Here we collect calculated values of the elastic constant C44 and mean nearest-neighbour distance for 10 crystals of three elements. Every value comes from PET-MAD-S 1.6 calculations run in UPET.

\begin{tabular}{lrr}
\hline
crystal & C44 (GPa) & mean nearest-neighbour distance (Å) \\
\hline
Sc3SnC (Pm-3m) & 69.50 & 2.45 \\
CsKF2 (P4/mmm) & 6.29 & 2.86 \\
MgGeO3 (R-3) & 89.36 & 1.90 \\
Si4PbC5 (I-4) & 191.33 & 1.93 \\
GaCuO2 (R-3m) & 36.04 & 1.89 \\
Mg3Te2Se (I-4m2) & 21.02 & 2.70 \\
Y2In5N7 (R-3m) & 83.00 & 2.35 \\
LiPbBr3 (cubic perovskite) & 1.13 & 3.19 \\
GaAgO2 (R-3m) & 13.75 & 2.02 \\
Ca2SbF (R-3m) & 19.99 & 2.92 \\
\hline
\end{tabular}

- For the elastic constant C44, the extremes are Si4PbC5 (191.33 GPa) and LiPbBr3 (1.13 GPa), the former being the highest and the latter the lowest.
- The mean nearest-neighbour distance and the elastic constant C44 tend to move in opposite directions: a larger mean nearest-neighbour distance mostly goes with a lower elastic constant C44.
- Compare Sc3SnC with GaAgO2. The mean nearest-neighbour distance is 2.45 Å for Sc3SnC and 2.02 Å for GaAgO2, so Sc3SnC has the larger mean nearest-neighbour distance, but its elastic constant C44 is higher: 69.50 GPa against 13.75 GPa.
- Compare also Si4PbC5 with GaCuO2. Of the two, Si4PbC5 has the larger mean nearest-neighbour distance, 1.93 Å as opposed to 1.89 Å, and yet the higher elastic constant C44, 191.33 GPa as opposed to 36.04 GPa.
- Although MgGeO3 and Si4PbC5 are almost matched in mean nearest-neighbour distance (1.90 Å versus 1.93 Å), they are well apart in elastic constant C44 (89.36 GPa versus 191.33 GPa).